For 11 films with (110) faces, surface energy, ionisation energy, mean nearest-neighbour distance and electron affinity were calculated with PBEsol, using Quantum ESPRESSO 7.5. The table gives the results.

```
crystal,crystal structure,film,surface energy (J/m²),ionisation energy (eV),mean nearest-neighbour distance (Å),electron affinity (eV)
ZrO2(110),I4_1/amd,7.1 Å,1.680,5.90,1.993,2.639
Sc3Ga2N5(110),I4/mmm,6.6 Å,1.114,3.98,2.119,3.148
ZnCdTe2(110),I-42d,4.5 Å,0.257,5.40,2.616,3.245
Sc2AlGaN4(110),P4/mmm,6.5 Å,1.119,3.84,2.067,3.545
HfTiO4(110),Pmc2_1,3.6 Å,0.460,7.47,1.868,3.610
CdS(110),zinc blende,6.2 Å,0.461,5.86,2.473,4.141
InN(110),zinc blende,3.5 Å,1.239,5.56,2.042,4.360
In2O3(110),C2/m,12.7 Å,1.290,6.02,2.050,5.066
CdO(110),zinc blende,10.8 Å,0.810,5.77,2.146,5.360
BN(110),zinc blende,3.8 Å,3.450,6.27,1.482,5.873
TaRhO4(110),I4_1md,4.7 Å,1.271,7.14,1.912,6.246
```

The mean nearest-neighbour distance ranges from 1.482 Å for BN(110) to 2.616 Å for ZnCdTe2(110). The table shows a tendency: a larger mean nearest-neighbour distance goes mostly with a lower ionisation energy. Against the trend, CdS(110) has a larger mean nearest-neighbour distance than Sc2AlGaN4(110), 2.473 Å against 2.067 Å, and an ionisation energy that is higher, 5.86 eV against 3.84 eV. With mean nearest-neighbour distance values of 2.067 Å and 2.050 Å, Sc2AlGaN4(110) and In2O3(110) are almost alike. In ionisation energy they are not: 3.84 eV against 6.02 eV.